Crystals that contain yttrium: calculated band gap and volume per atom

The following table summarises calculated band gap and volume per atom for 8 crystals that contain yttrium, obtained with mBEEF in VASP.

| crystal | band gap (eV) | volume per atom (Å³) |
|---|---|---|
| Y2O3 (P-3m1) | 4.88 | 13.7 |
| LaYAl2O6 (P4/mmm) | 3.86 | 10.4 |
| LaYSc2O6 (P4/mmm) | 3.06 | 13.1 |
| YAgO2 (R-3m) | 2.91 | 16.7 |
| YScIn2N4 (P2/m) | 2.20 | 12.8 |
| LaYIn2O6 (P4/mmm) | 1.98 | 14.0 |
| YPb3 (Cu3Au type) | 0.00 | 28.3 |
| La3YO (Pm-3m) | 0.00 | 27.7 |

Sorting the crystals by volume per atom reveals a general tendency for the band gap to be smaller where the volume per atom is larger. The trend does not hold for every pair. For Y2O3 the volume per atom is 13.7 Å³, larger than the 12.8 Å³ of YScIn2N4, but the band gap of Y2O3 is 4.88 eV, which is larger than the 2.20 eV found for YScIn2N4.